We calculated the density of states near the Fermi level, density and volume per atom for 9 crystals that contain oxygen and collected the results in the table below. The method was revPBE, and the program was GPAW 26.7.0. Unlike the other columns, the mean atomic mass needed no calculation. We worked it out from the formula.

| crystal | DOS within 0.2 eV of the Fermi level (states/eV per atom) | mean atomic mass (u) | density (g/cm³) | volume per atom (Å³) |
|---|---|---|---|---|
| SnO2 (fluorite) | 0.0 | 50 | 7.3 | 11.43 |
| LiAgO (P4/mmm) | 0.1 | 44 | 5.6 | 12.93 |
| Mg3TeO2 (P-3m1) | 0.2 | 39 | 4.3 | 15.08 |
| ReO3 (ReO3 type) | 0.2 | 59 | 7.2 | 13.57 |
| AgAuO (P4/mmm) | 0.2 | 107 | 10.4 | 17.13 |
| BaNbO3 (cubic perovskite) | 0.3 | 56 | 6.5 | 14.23 |
| AgHgO (P4/mmm) | 0.4 | 108 | 9.2 | 19.56 |
| BaRuO3 (cubic perovskite) | 0.5 | 57 | 7.0 | 13.53 |
| VO2 (fluorite) | 0.7 | 28 | 5.0 | 9.17 |

Of all the crystals, VO2 had the highest density of states near the Fermi level (0.7 states/eV per atom), while SnO2 had the lowest (0.0 states/eV per atom). In this set of crystals, the density of states near the Fermi level told us little about the density. We saw no clear pattern between them.